The table below lists the maximum atomic spin moment and work function of 9 films with (111) faces, all calculated with AM05 in SIESTA 5.4.2. These calculations start from structures relaxed with PBEsol, not with the method used for the properties themselves.

<table>
<tr><th>crystal</th><th>crystal structure</th><th>film</th><th>max. spin moment of an atom (μB)</th><th>work function (eV)</th></tr>
<tr><td>Fe2Ni3Pd3(111)</td><td>–</td><td>8 Å, Pd at the surface</td><td>3.0</td><td>5.1</td></tr>
<tr><td>Fe2Ni3Pt3(111)</td><td>–</td><td>8 Å, Pt at the surface</td><td>3.0</td><td>5.3</td></tr>
<tr><td>FeNi3(111)</td><td>–</td><td>8 Å, Ni at the surface</td><td>2.9</td><td>4.8</td></tr>
<tr><td>Fe(111)</td><td>bcc</td><td>8.9 Å</td><td>2.9</td><td>3.5</td></tr>
<tr><td>Fe2Co3Ni3(111)</td><td>–</td><td>8 Å, Co at the surface</td><td>2.8</td><td>4.8</td></tr>
<tr><td>FeCo(111)</td><td>–</td><td>8 Å, Fe at the surface</td><td>2.4</td><td>4.9</td></tr>
<tr><td>CoPd(111)</td><td>–</td><td>8 Å, Pd at the surface</td><td>1.7</td><td>5.1</td></tr>
<tr><td>Co(111)</td><td>–</td><td>8 Å, Co at the surface</td><td>1.7</td><td>4.9</td></tr>
<tr><td>CoAu(111)</td><td>–</td><td>8 Å, Au at the surface</td><td>1.6</td><td>5.3</td></tr>
</table>

Between the work function and the maximum atomic spin moment there is no clear relation in this table. The mean maximum atomic spin moment is 2.8 μB for the 6 crystals that contain iron and 1.7 μB for all other crystals in the table.